## Crystals of four elements, maximum atomic spin moment and volume per atom from calculation

Listed are 11 crystals of four elements with their maximum atomic spin moment and volume per atom, as calculated with PBE in VASP.

```
crystal       structure  max. spin moment of an atom (μB)  volume per atom (Å³)
LaNiSiGe           Pnma                               0.0                 19.03
BaCu2B2O6        I4/mcm                               0.6                 14.28
Ti2Co2SiGe        P-6m2                               1.2                 13.74
TiRuPb2O6          I4/m                               1.4                 12.55
TaV2MoO8           Cmmm                               1.5                 10.98
CdNiSi2O6          C2/c                               1.6                 11.47
Mg2MnAl2Ga         C2/m                               2.0                 16.76
Ca3Zn2Fe2P4        C2/m                               2.1                 19.02
Cr4Ga2Pd4Si5     I4/mmm                               2.6                 14.74
ScMn2SbO6            R3                               4.4                 11.91
GdAlGa2O6            Cm                               6.8                 12.11
```

Of the crystals listed, GdAlGa2O6 has the largest maximum atomic spin moment (6.8 μB) and LaNiSiGe the smallest maximum atomic spin moment (0.0 μB). Across the table, volume per atom does not follow maximum atomic spin moment in any evident way. The 3 crystals that contain gallium have a mean maximum atomic spin moment of 3.8 μB, the others one of 1.6 μB.